Table 1 lists the electron affinity and band gap of 12 films that contain antimony. I calculated all values with SCAN in VASP 6.6.1. Before these calculations, I had relaxed all structures with r2SCAN.

| crystal | crystal structure | film | electron affinity (eV) | band gap (eV) |
|---|---|---|---|---|
| Na3Sb(0001) | P6_3/mmc | 14.3 Å | 1.938 | 0.963 |
| NaSbO2(110) | C2/c | 9.2 Å | 2.051 | 2.162 |
| Al6SbAs3P2(010) | Cm | 18.2 Å | 3.719 | 1.612 |
| AlIn2SbAs2(100) | Imm2 | 8.7 Å | 3.900 | 1.143 |
| Ga2SbAs(11-20) | P3m1 | 10.6 Å | 4.031 | 0.916 |
| Ga2InSb3(100) | I-4m2 | 8.9 Å | 4.074 | 0.528 |
| Ge2Sb2Te5(010) | Cm | 12.0 Å | 4.139 | 0.487 |
| AlSb(110) | zinc blende | 11.0 Å | 4.310 | 0.742 |
| Al4Sb3As(11-20) | R3m | 10.7 Å | 4.356 | 0.784 |
| InAlSb2(11-20) | P3m1 | 6.7 Å | 4.490 | 0.653 |
| B3SbAs2(010) | Imm2 | 20.9 Å | 4.682 | 0.174 |
| Al2GaSb3(11-20) | P3m1 | 6.5 Å | 4.816 | 0.181 |

I observe a general tendency for the band gap to be smaller in crystals whose electron affinity is larger, with some exceptions. I find a departure from this tendency in Al4Sb3As(11-20) and Ga2InSb3(100). The electron affinity is 4.356 eV for Al4Sb3As(11-20) and 4.074 eV for Ga2InSb3(100), so it is larger for Al4Sb3As(11-20), yet the band gap of Al4Sb3As(11-20), 0.784 eV, is larger than the 0.528 eV of Ga2InSb3(100).